# A comparison of mean nearest-neighbour distance, density and formation energy across crystals that contain nickel

The table below lists the mean nearest-neighbour distance, density and formation energy of 13 crystals that contain nickel, all calculated with PET-OMat-S in UPET.

\begin{tabular}{lrrr}
\hline
crystal & mean nearest-neighbour distance (Å) & density (g/cm³) & formation energy (eV/atom) \\
\hline
NiAg3 (P4/mmm) & 2.727 & 9.974 & 0.134 \\
In2Ni (CdI2 type) & 2.674 & 8.145 & 0.070 \\
InNiCu2 (P4/mmm) & 2.649 & 9.075 & -0.028 \\
Zr2HfNi3 (Amm2) & 2.644 & 8.999 & -0.491 \\
AlCoNiPt (Pmmm) & 2.592 & 11.151 & -0.469 \\
Ni2Pd2Te2SeS (P3m1) & 2.578 & 7.931 & -0.227 \\
InNi3Pd3Sn (Pmm2) & 2.535 & 9.394 & 0.099 \\
Fe5NiGeSn (Amm2) & 2.525 & 8.504 & -0.018 \\
Al6NiPt (P-6m2) & 2.503 & 5.534 & -0.409 \\
TaVNi6 (P2\_1/m) & 2.493 & 10.323 & -0.291 \\
Fe4CoNi2 (R-3m) & 2.417 & 8.288 & 0.025 \\
NiAs2 (Pnnm) & 2.365 & 6.968 & -0.257 \\
Fe2Ni (antifluorite) & 2.361 & 6.982 & 0.477 \\
\hline
\end{tabular}

There is no evident connection here between the density and the formation energy.